### Calculated mean nearest-neighbour distance, band gap, surface energy and work function of films that contain phosphorus

Calculations with PBE in SIESTA give the mean nearest-neighbour distance, band gap, surface energy and work function of the 7 films that contain phosphorus listed below.

| crystal | crystal structure | film | mean nearest-neighbour distance (Å) | band gap (eV) | surface energy (J/m²) | work function (eV) |
|---|---|---|---|---|---|---|
| Ca2P(11-20) | R-3m | 14.6 Å | 2.78 | 0.0 | 0.693 | 2.6 |
| BaNi2P2(101) | I4/mmm | 3.8 Å | 2.37 | 0.0 | 0.878 | 4.1 |
| WP(110) | I4_1md | 6.8 Å | 2.38 | 0.0 | 1.892 | 4.2 |
| TaNbAsP(100) | Imm2 | 10.2 Å | 2.51 | 0.0 | 2.385 | 4.4 |
| InBP2(11-20) | P3m1 | 5.4 Å | 2.12 | 0.0 | 0.236 | 4.8 |
| Ni2PI(100) | Pmn2_1 | 3.5 Å | 2.20 | 0.0 | 0.299 | 4.8 |
| ZnSiP2(11-20) | R3m | 5.7 Å | 2.26 | 0.0 | 0.685 | 5.2 |

In general, the mean nearest-neighbour distance is larger where the surface energy is higher, though not in every case. The tendency does not hold for WP(110) and Ca2P(11-20). The surface energy of WP(110) is higher (1.892 J/m² against 0.693 J/m²), but its mean nearest-neighbour distance is smaller (2.38 Å against 2.78 Å).